Using SIESTA at the PBEsol level, we calculated the formation energy and mean nearest-neighbour distance of 8 crystals that contain mercury. The results are tabulated below.

```
crystal,formation energy (eV/atom),mean nearest-neighbour distance (Å)
Hg2TeSe (R-3m),-0.190,2.892
Ta2HgMo (Heusler),0.164,2.829
MgZnHg2Te4 (Pmm2),-0.324,2.744
Hg4TeSe3 (Cm),-0.225,2.641
In2HgS4 (spinel),-0.603,2.577
MgZn2HgSe2S2 (Ima2),-0.735,2.422
Zn2Cd2HgS5 (Cm),-0.602,2.421
MgHgO2 (P3m1),-1.639,2.034
```

The formation energy and the mean nearest-neighbour distance broadly move together: crystals with a higher formation energy mostly show a larger mean nearest-neighbour distance. For Ta2HgMo and Hg2TeSe the pattern is reversed: Ta2HgMo has the higher formation energy (0.164 eV/atom vs -0.190 eV/atom) but the smaller mean nearest-neighbour distance (2.829 Å vs 2.892 Å). In terms of mean nearest-neighbour distance, the extremes are Hg2TeSe (2.892 Å) and MgHgO2 (2.034 Å).

Some of the crystals considered here exist only on paper, and the calculations do not show which of them can be made.